Calculations with PET-OMat-S in UPET supply the transverse speed of sound, longitudinal speed of sound and elastic constant C11 of 11 crystals of two elements, which the following table sets side by side. Unlike the other columns, the mean atomic mass needs no calculation beyond the formula itself.

```
crystal           transverse speed of sound (km/s)  longitudinal speed of sound (km/s)  mean atomic mass (u)  C11 (GPa)
Co6Cu (P-3m1)                                3.033                               5.525                  59.6      292.8
NiAs2 (fluorite)                             2.177                               4.890                  69.5      180.8
AlMo3 (Fm-3m)                                2.548                               5.829                  78.7      249.7
PdSe (P4_2/mmc)                              1.351                               3.649                  92.7       97.8
Nb8Ru (I4/mmm)                               2.070                               5.197                  93.8      276.8
CrPd4 (I4/m)                                 2.333                               4.432                  95.5      195.2
In2Ni (I4/mcm)                               1.588                               3.191                  96.1      105.4
TlCl (rock salt)                             1.108                               2.233                 119.9       38.3
WGe (WC type)                                2.419                               4.821                 128.2      245.3
IrSn (P6/mmm)                                2.322                               4.355                 155.5      255.2
AlPt4 (I4/m)                                 1.531                               3.949                 161.5      265.6
```

Where the longitudinal speed of sound is higher, the transverse speed of sound tends to be higher too. The trend does not hold for Nb8Ru and CrPd4. The longitudinal speed of sound of Nb8Ru (5.197 km/s) exceeds that of CrPd4 (4.432 km/s), while the transverse speed of sound of Nb8Ru (2.070 km/s) is lower than the 2.333 km/s of CrPd4.